Calculations with SevenNet-0 in SevenNet supplied the surface energy and mean nearest-neighbour distance shown here for 11 films with (10-10) faces.

```
crystal            crystal structure    film  surface energy (J/m²)  mean nearest-neighbour distance (Å)
NiS(10-10)                 NiAs type   6.0 Å                  0.138                                2.278
NiPd(10-10)                    P-3m1   4.7 Å                  1.232                                2.439
MgO(10-10)                  wurtzite  11.4 Å                  1.271                                1.943
TaN(10-10)                 NiAs type   5.0 Å                  1.359                                2.125
Hf2S(10-10)                 P6_3/mmc   8.8 Å                  1.502                                2.607
CoCu(10-10)                NiAs type   8.5 Å                  1.590                                2.428
CuPt(10-10)                     R-3m   4.7 Å                  1.737                                2.531
FePt(10-10)                     R-3m   5.5 Å                  1.778                                2.533
AlN(10-10)                  wurtzite   5.4 Å                  1.917                                1.790
Al4NiIr2Ru(10-10)               R-3m   3.6 Å                  2.255                                2.421
CoNi(10-10)                     R-3m   4.9 Å                  2.261                                2.433
```

In this set, knowing the mean nearest-neighbour distance of a crystal says little about its surface energy. Values of mean nearest-neighbour distance range from 1.790 Å for AlN(10-10) up to 2.607 Å for Hf2S(10-10).